## Calculated substitution energy and maximum gap near the Fermi level for indium-doped crystals

The following 10 indium-doped crystals were calculated with PBEsol in GPAW 26.7.0. The table gives their substitution energy and maximum gap near the Fermi level.

| crystal | crystal structure | defect | substitution energy (eV) | max. gap near the Fermi level (eV) |
|---|---|---|---|---|
| ZrHfO4 | Cmmm | In-doped, cell of 24 atoms | 7.70 | 3.587 |
| MgSe | zinc blende | In-doped, cell of 54 atoms | 2.39 | 2.060 |
| ZnGeO3 | R-3 | In-doped, cell of 40 atoms | 2.87 | 2.049 |
| TiO2 | P4_2/mnm | In-doped, cell of 24 atoms | 6.43 | 2.036 |
| Li2PtH4 | I4/mmm | In-doped, cell of 28 atoms | 2.88 | 1.548 |
| Al2AsP | P3m1 | In-doped, cell of 36 atoms | 0.70 | 1.542 |
| SnO2 | P4_2/mnm | In-doped, cell of 24 atoms | 2.45 | 1.071 |
| AlGa2As3 | Imm2 | In-doped, cell of 30 atoms | 0.28 | 0.797 |
| Zn2CdSeS2 | P3m1 | In-doped, cell of 24 atoms | 1.22 | 0.791 |
| Cd2HgS3 | Imm2 | In-doped, −0.75% biaxial strain in the (001) plane, cell of 30 atoms | 0.52 | 0.373 |

The largest and smallest values of substitution energy are found for In-doped ZrHfO4 (7.70 eV) and In-doped AlGa2As3 (0.28 eV) respectively. There is a positive tendency: where the maximum gap near the Fermi level is larger, the substitution energy is usually higher. Compare In-doped MgSe and In-doped Li2PtH4: the maximum gap near the Fermi level is 2.060 eV for In-doped MgSe and 1.548 eV for In-doped Li2PtH4, so In-doped MgSe has the larger maximum gap near the Fermi level. Its substitution energy is nevertheless lower, at 2.39 eV against 2.88 eV. A mean substitution energy of 4.86 eV is found for the 4 crystals that contain oxygen. The other crystals average 1.33 eV. The maximum gap near the Fermi level is almost equal for In-doped MgSe and In-doped TiO2, at 2.060 eV and 2.036 eV. Their substitution energy differs clearly, with 2.39 eV against 6.43 eV.

The energies refer to neutral defects and to exchange of atoms with the pure elements.